Point defects in crystals that contain magnesium: maximum gap near the Fermi level and maximum atomic spin moment

For 6 point defects in crystals that contain magnesium, the table gives the maximum gap near the Fermi level and maximum atomic spin moment. These are calculated values, obtained with PBEsol0 in VASP 6.6.1. Structures were relaxed with PBEsol first, and the properties were then calculated on those fixed structures with a different method.

| crystal | crystal structure | defect | max. gap near the Fermi level (eV) | max. spin moment of an atom (μB) |
|---|---|---|---|---|
| MgZn2O3 | P3m1 | Ni-doped, cell of 36 atoms | 1.8 | 1.741 |
| MgZnSi2N4 | Pc | C-doped, cell of 32 atoms | 2.7 | 0.350 |
| MgO | rock salt | P-doped, cell of 32 atoms | 4.0 | 0.326 |
| Mg3ZnO4 | R-3m | Zn vacancy, cell of 31 atoms | 4.7 | 0.251 |
| Mg7ZnO8 | P2/m | 7.14% Li | 5.2 | 0.168 |
| CaMgO2 | R-3m | Mg vacancy, cell of 27 atoms | 5.5 | 0.257 |

- By and large, the maximum atomic spin moment and the maximum gap near the Fermi level move in opposite directions here: where the maximum atomic spin moment is larger, the maximum gap near the Fermi level is usually smaller.
- The Mg vacancy in CaMgO2 runs against this trend. Its maximum atomic spin moment is larger than that of the Zn vacancy in Mg3ZnO4 (0.257 μB against 0.251 μB), yet its maximum gap near the Fermi level is larger (5.5 eV against 4.7 eV).
- Of all entries, the Mg vacancy in CaMgO2 has the largest maximum gap near the Fermi level (5.5 eV) and Ni-doped MgZn2O3 has the smallest maximum gap near the Fermi level (1.8 eV).